## Films that contain hafnium, calculated density of states near the Fermi level and mean nearest-neighbour distance

The table lists density of states near the Fermi level and mean nearest-neighbour distance for 8 films that contain hafnium, calculated with r2SCAN in VASP.

\begin{tabular}{lrrrr}
\hline
crystal & crystal structure & film & DOS within 0.2 eV of the Fermi level (states/eV per atom) & mean nearest-neighbour distance (Å) \\
\hline
HfCu2P2(0001) & P-3m1 & 6.1 Å & 0.22 & 2.3011 \\
Hf2NbC3(001) & I4/mmm & 13.6 Å & 0.18 & 2.2193 \\
Hf2TaC3(010) & Immm & 9.1 Å & 0.19 & 2.2135 \\
Hf4NbC3N2(010) & Imm2 & 9.0 Å & 0.23 & 2.1820 \\
ZrHf3N4(010) & C2/m & 6.4 Å & 0.46 & 2.1631 \\
Hf2CN(11-20) & R-3m & 6.4 Å & 0.33 & 2.1350 \\
ZrHf2TiN4(010) & C2/m & 7.9 Å & 0.50 & 2.1059 \\
HfTi3N2(010) & Amm2 & 10.4 Å & 0.66 & 2.0770 \\
\hline
\end{tabular}

HfTi3N2(010) has the highest density of states near the Fermi level (0.66 states/eV per atom), Hf2NbC3(001) the lowest density of states near the Fermi level (0.18 states/eV per atom). A higher density of states near the Fermi level tends to go with a smaller mean nearest-neighbour distance, with some exceptions. The trend does not hold for HfCu2P2(0001) and Hf2NbC3(001). HfCu2P2(0001) has the higher density of states near the Fermi level, 0.22 states/eV per atom against 0.18 states/eV per atom, but its mean nearest-neighbour distance is larger, 2.3011 Å against 2.2193 Å. Averaged over the 5 crystals that contain nitrogen, the density of states near the Fermi level is 0.44 states/eV per atom. Over the others it is 0.20 states/eV per atom.